For 15 crystals that contain titanium, the table reports the mean nearest-neighbour distance and density, computed at the r2SCAN level in VASP. Mean atomic masses are included for reference. They follow from the formula of each crystal.

```
crystal             mean nearest-neighbour distance (Å)  density (g/cm³)  mean atomic mass (u)
TiTaW2 (Pmmm)                                     2.762             15.1                   149
TiNb4Ru5 (P4/mmm)                                 2.714              9.9                    92
TiVGa5 (Pmc2_1)                                   2.665              6.7                    64
TiTaSi (Ima2)                                     2.580              9.1                    86
TiTaSi2 (Pm)                                      2.571              7.8                    71
TiNbSe4 (Pmn2_1)                                  2.531              5.7                    76
ZrTiS4 (R-3m)                                     2.497              4.1                    45
HfTi7S8 (P-6m2)                                   2.485              5.3                    48
Ti2NbCo8Cu (Pmm2)                                 2.419              8.5                    60
HfTiWC (P-6m2)                                    2.378             11.6                   106
Ba2TiRuO6 (P4/mmm)                                2.158              6.7                    52
HfTi3N4 (R-3m)                                    2.149              7.8                    47
Hf3Ti3Mo2N4 (C2)                                  2.077              9.4                    77
Ti3SnO8 (C2/m)                                    1.965              5.0                    33
TiO2 (Pnma)                                       1.830              2.7                    27
```

TiTaW2 shows the highest density in the set, 15.1 g/cm³, while TiO2 shows the lowest, 2.7 g/cm³. A higher mean atomic mass goes, for most of the crystals, with a higher density.

One case that departs from this is TiNbSe4, whose mean atomic mass of 76 u exceeds the 47 u of HfTi3N4, while its density of 5.7 g/cm³ is lower than the 7.8 g/cm³ of HfTi3N4. That TiNbSe4 is less dense than HfTi3N4 while having heavier atoms is explained by the space they occupy. Each atom of TiNbSe4 takes up 22.2 Å³, against 10.1 Å³ in HfTi3N4. The 3 crystals that contain tantalum have a mean density of 10.7 g/cm³, compared with 7.0 g/cm³ for the others.